# Calculated elastic constant C12, elastic constant C33 and elastic constant C11 of crystals of three elements

The following data cover 17 crystals of three elements. Their elastic constant C12, elastic constant C33 and elastic constant C11 were calculated with PET-OMat-S, using UPET 0.3.1.

| crystal | structure | C12 (GPa) | C33 (GPa) | C11 (GPa) |
|---|---|---|---|---|
| Ti5C2N3 | P-6m2 | 128.6 | 678.2 | 433 |
| HfSi5C6 | P3m1 | 125.4 | 464.6 | 366 |
| AlCu2Ru | R-3m | 126.4 | 328.9 | 283 |
| NiCuPt | P3m1 | 137.7 | 309.0 | 338 |
| TaNbMo3 | R3m | 166.4 | 300.2 | 332 |
| Hf3Ge3N8 | P-6 | 130.0 | 261.9 | 190 |
| TiMo3C4 | P3m1 | 287.8 | 254.2 | 333 |
| FePtSi4 | R-3m | 121.4 | 239.7 | 203 |
| FeNiGe2 | P6/mmm | 111.1 | 239.2 | 234 |
| CoRu3Si8 | R-3m | 132.7 | 234.9 | 198 |
| MnFeNi2 | P4mm | 30.4 | 177.9 | 268 |
| Mn2ZnPd | P4/mmm | 128.4 | 152.8 | 104 |
| Mg3FeS8 | R-3 | 50.5 | 135.7 | 138 |
| Ni3PtGe4 | P4/mmm | 117.4 | 125.8 | 123 |
| ThBiTe | P4/nmm | 68.2 | 113.9 | 96 |
| MgRuP2 | R3m | 97.7 | 94.7 | 89 |
| Ge2Pb3C | P3m1 | 31.5 | 79.9 | 63 |

The highest elastic constant C33 in the table belongs to Ti5C2N3, at 678.2 GPa, and the lowest to Ge2Pb3C, at 79.9 GPa. There is a general tendency for a higher elastic constant C11 to be accompanied by a higher elastic constant C33. One departure from the tendency involves MnFeNi2 and Hf3Ge3N8. Although MnFeNi2 has the higher elastic constant C11 of the two, at 268 GPa against 190 GPa, its elastic constant C33 of 177.9 GPa is lower than the 261.9 GPa of Hf3Ge3N8. TiMo3C4 and AlCu2Ru likewise break the trend. The elastic constant C11 of TiMo3C4 is higher, at 333 GPa compared with 283 GPa, whereas its elastic constant C33 is lower: 254.2 GPa against 328.9 GPa for AlCu2Ru. For the 4 crystals that contain carbon, the elastic constant C33 averages 369.2 GPa. The remaining entries average 208.8 GPa.